Computed elastic constant C12, Poisson's ratio and shear modulus across crystals that contain silicon

Calculated with non-SCC DFTB in DFTB+ 25.1, the elastic constant C12, Poisson's ratio and shear modulus of 7 crystals that contain silicon are collected in the table below.

```
crystal,structure,C12 (GPa),Poisson's ratio,shear modulus (GPa)
SiO2,P3_221,2,0.0157,34.8
SiC,wurtzite,83,0.1365,186.9
SiC,P6_3mc,84,0.1396,186.4
SiC,R3m,83,0.1413,186.5
SiC,zinc blende,101,0.1434,186.1
SiO2,rutile,365,0.2683,265.7
Si3N4,P6_3/m,275,0.3485,106.3
```

Crystals with a higher elastic constant C12 mostly have a higher Poisson's ratio as well. SiC (P6_3mc) and SiC (R3m) run against this tendency: SiC (P6_3mc) has the higher elastic constant C12 (84 GPa against 83 GPa), yet its Poisson's ratio is lower, 0.1396 against 0.1413. Of the crystals listed, 4 contain carbon. Their mean elastic constant C12 is 88 GPa, while that of the others is 214 GPa. The highest elastic constant C12 in the table belongs to SiO2 (rutile), at 365 GPa, and the lowest to SiO2 (P3_221), at 2 GPa.